Listed: 20 crystals that contain selenium, with their maximum zone-centre phonon frequency without LO shift, minimum optical phonon frequency and density from PBEsol calculations in the unnamed code. The column of mean atomic mass is derived from the formula alone.

| crystal | max. phonon at Γ, no LO shift (cm⁻¹) | min. optical phonon at Γ (cm⁻¹) | mean atomic mass (u) | density (g/cm³) |
|---|---|---|---|---|
| FeTeSe (Pmn2_1) | 295.62 | 123.03 | 87.5 | 8.0 |
| ZnIn2Se4 (I-4) | 215.70 | 64.85 | 87.3 | 5.5 |
| ZnCu2GeTe2Se2 (P1) | 236.01 | 56.79 | 84.8 | 5.9 |
| Bi2SeO6 (Ccce) | 824.96 | 56.05 | 65.9 | 7.9 |
| TlCuSe2 (I-42d) | 203.49 | 44.43 | 106.5 | 7.0 |
| MgAg2SnSe4 (I-42m) | 273.81 | 30.18 | 84.3 | 5.2 |
| Ce2ZrSe6 (P-3m1) | 204.59 | 29.54 | 93.9 | 6.3 |
| CdHgTeSe (Pmm2) | 170.03 | 23.25 | 129.9 | 6.9 |
| MgCd5Se6 (P3m1) | 291.75 | 21.39 | 88.3 | 5.3 |
| Ag2SnTe2Se (Cmc2_1) | 192.59 | 20.94 | 111.4 | 6.1 |
| MgCdHg3Se5 (Imm2) | 282.98 | 20.63 | 113.3 | 6.7 |
| HgSe (wurtzite) | 175.53 | 20.30 | 139.8 | 8.0 |
| Cd8Se3S5 (P3m1) | 290.10 | 18.11 | 81.0 | 5.2 |
| Hg5Te2Se3 (R3m) | 168.94 | 15.30 | 149.5 | 8.0 |
| MgHg5Te3Se3 (P3m1) | 240.54 | 14.67 | 137.2 | 7.3 |
| AlAgSeS (I2_12_12_1) | 419.73 | 12.78 | 61.5 | 4.6 |
| Cd4Pb2SeS5 (P3m1) | 292.80 | −25.40 | 91.9 | 5.4 |
| Se2C (C222_1) | 656.50 | −56.15 | 56.7 | 4.7 |
| GeSnSe4 (P-42_1m) | 209.27 | −74.88 | 84.5 | 5.6 |
| TiSeO (half-Heusler) | 268.46 | −151.43 | 47.6 | 5.2 |

- The maximum zone-centre phonon frequency without LO shift is highest for Bi2SeO6 (824.96 cm⁻¹) and lowest for Hg5Te2Se3 (168.94 cm⁻¹).
- The maximum zone-centre phonon frequency without LO shift tends to be lower where the mean atomic mass is higher.
- This does not hold for FeTeSe and TiSeO. The mean atomic mass of FeTeSe, 87.5 u, exceeds the 47.6 u of TiSeO, but the maximum zone-centre phonon frequency without LO shift of FeTeSe is higher: 295.62 cm⁻¹ against 268.46 cm⁻¹.
- Another exception follows from the values. Mean atomic mass: MgCdHg3Se5 113.3 u, GeSnSe4 84.5 u. Maximum zone-centre phonon frequency without LO shift: MgCdHg3Se5 282.98 cm⁻¹, GeSnSe4 209.27 cm⁻¹. Thus MgCdHg3Se5 has the higher mean atomic mass of the two, while its maximum zone-centre phonon frequency without LO shift is higher.

Negative entries in the phonon table denote imaginary frequencies. Their presence shows that the structure is not stable in this form. Some of these crystals exist only on paper, and calculations of this kind do not show which of them can be made.